### How films with (110) faces compare in minimum direct gap, electron affinity and ionisation energy

Each of the 13 films with (110) faces in this table has its minimum direct gap, electron affinity and ionisation energy from an LDA calculation run in SIESTA 5.4.2. Before these calculations, the crystal structures were relaxed with PBE.

```
crystal	crystal structure	film	minimum direct gap (eV)	electron affinity (eV)	ionisation energy (eV)
ZrHfO4(110)	I4_1/a	7.2 Å	3.546	2.8	6.2
HfC(110)	zinc blende	7.1 Å	0.328	2.9	3.3
MgSiN2(110)	I-42d	8.2 Å	2.635	3.0	5.5
ScB2N3(110)	C2/m	7.6 Å	2.151	3.0	5.1
Sc3InN4(110)	P4/mmm	11.4 Å	0.806	3.3	4.1
ZnBeO2(110)	I-42d	6.1 Å	3.020	3.9	6.7
GaCuSe2(110)	I-42d	4.0 Å	1.913	4.0	5.9
SnTe(110)	rock salt	9.0 Å	0.602	4.1	4.7
Si(110)	Ia-3	9.4 Å, H-capped	0.520	4.1	4.7
GeSn(110)	zinc blende	11.0 Å, H-capped	0.245	4.3	4.5
Pb6Te2SeS3(110)	P2/m	7.6 Å	0.749	4.3	5.0
AlAs(110)	zinc blende	6.1 Å	0.535	5.1	5.4
In2Ge2O7(110)	C2/m	16.0 Å	1.414	6.2	7.5
```

A larger minimum direct gap generally goes with a higher ionisation energy here, although individual crystals may not follow it. The rule does not hold for every pair. MgSiN2(110) has a larger minimum direct gap than In2Ge2O7(110) (2.635 eV against 1.414 eV), yet a lower ionisation energy (5.5 eV against 7.5 eV). Those that contain oxygen, 3 in all, reach a mean minimum direct gap of 2.660 eV, while the remaining crystals average 1.048 eV. Across the table, minimum direct gaps run from 0.245 eV for GeSn(110) to 3.546 eV for ZrHfO4(110).